The table below lists the surface energy and mean nearest-neighbour distance of 14 films that contain gold. All values were calculated with SevenNet-0 in SevenNet 0.13.0.

```
crystal         crystal structure    film  surface energy (J/m²)  mean nearest-neighbour distance (Å)
AuPt(11-20)                  R-3m   5.6 Å                    1.4                                 2.68
NiAuSn8(010)                 C222   5.8 Å                    0.1                                 2.71
CoAuSi2(010)               Pmn2_1  11.0 Å                    0.7                                 2.35
AlAuTe2(11-20)                R3m   4.5 Å                    0.0                                 2.57
In4Au(110)                   Ccce   8.6 Å                    0.4                                 2.80
LaCuAuGe2(100)              I-4m2   4.3 Å                    0.8                                 2.64
AlAu2Sn(11-20)              P-6m2   8.2 Å                    0.4                                 2.65
FeAuSe2(11-20)                R3m   4.1 Å                    0.1                                 2.46
CuAu3(311)             Cu3Au type   7.2 Å                    0.9                                 2.60
TiAu4(110)                   I4/m   4.6 Å                    0.7                                 2.72
YAuGe(11-20)               P6_3mc   8.9 Å                    1.0                                 2.74
Ni2AuSn(110)              Heusler   4.3 Å                    1.0                                 2.57
AgAu(11-20)               WC type  10.2 Å                    0.8                                 2.85
Au2PtIr(11-20)              P-6m2   6.9 Å                    1.6                                 2.66
```

The surface energy and the mean nearest-neighbour distance show no clear relation in this table. Among these crystals, AgAu(11-20) reaches the largest mean nearest-neighbour distance. The crystal with the smallest mean nearest-neighbour distance is CoAuSi2(010).